# Volume per atom, density and formation energy, computed for crystals of space group Pmmn

This table covers 12 crystals of space group Pmmn. Their volume per atom, density and formation energy were calculated with SevenNet-l3i5 using SevenNet. Being fixed by the formula, the mean atomic mass is listed for reference and was not calculated.

| crystal | volume per atom (Å³) | mean atomic mass (u) | density (g/cm³) | formation energy (eV/atom) |
|---|---|---|---|---|
| HfTiN2 | 10.744 | 63.59 | 9.83 | -1.76 |
| FeNi3 | 10.912 | 57.98 | 8.82 | -0.09 |
| Mg2Zn2OF6 | 11.151 | 28.12 | 4.19 | -2.74 |
| HfTiC2 | 11.446 | 62.59 | 9.08 | -0.91 |
| ZrHfO4 | 11.511 | 55.62 | 8.02 | -3.40 |
| HfNbC2 | 11.954 | 73.85 | 10.26 | -0.80 |
| NiPt | 13.314 | 126.89 | 15.83 | 0.03 |
| Y4AlInN6 | 13.602 | 48.46 | 5.92 | -1.18 |
| LiTa3O8 | 13.838 | 56.48 | 6.78 | -2.73 |
| RhRu3 | 13.950 | 101.53 | 12.09 | 0.00 |
| NaTa3O8 | 14.779 | 57.82 | 6.50 | -2.74 |
| KTa3O8 | 16.100 | 59.16 | 6.10 | -2.77 |

Crystals with a higher mean atomic mass tend to have a higher density as well. Compared with ZrHfO4, KTa3O8 has a higher mean atomic mass, 59.16 u against 55.62 u. Even so, its density of 6.10 g/cm³ is lower than that of ZrHfO4, 8.02 g/cm³. Volumes per atom of 16.100 Å³ for KTa3O8 and 11.511 Å³ for ZrHfO4 explain the order. The atoms of KTa3O8 are heavier, yet they take up more room by a greater factor, so KTa3O8 is the less dense crystal.